Films that contain magnesium compared by ionisation energy and electron affinity

This memo covers 12 films that contain magnesium. Their ionisation energy and electron affinity come from PBEsol calculations run in VASP and are given in the table that follows. Before these calculations, all structures had been relaxed with PBE.

| crystal | crystal structure | film | ionisation energy (eV) | electron affinity (eV) |
|---|---|---|---|---|
| Mg2Sn(111) | antifluorite | 11.8 Å | 3.446 | 3.301 |
| MgWO4(010) | P2/c | 17.3 Å | 6.947 | 3.683 |
| MgF2(001) | Pa-3 | 7.5 Å | 8.159 | 2.848 |
| Mg2SiSnN4(100) | I-4 | 4.7 Å | 4.451 | 3.730 |
| MgTi2O5(001) | Cmcm | 10.1 Å | 6.174 | 4.043 |
| MgZnSe2(11-20) | R3m | 16.6 Å | 5.935 | 4.094 |
| MgSnPb4S6(110) | P2/m | 10.8 Å | 4.693 | 4.066 |
| Mg2As2O7(110) | C2/m | 15.5 Å | 7.612 | 4.432 |
| CaMgF4(010) | Cmmm | 7.1 Å | 8.549 | 2.579 |
| MgZn3O4(010) | Amm2 | 11.9 Å | 5.931 | 5.837 |
| Mg3ZnO4(11-20) | R-3m | 7.6 Å | 4.703 | 3.440 |
| MgZn2O3(010) | – | 15 Å, Zn at the surface | 6.162 | 4.657 |

Knowing the ionisation energy of a crystal in this set does not tell you much about its electron affinity.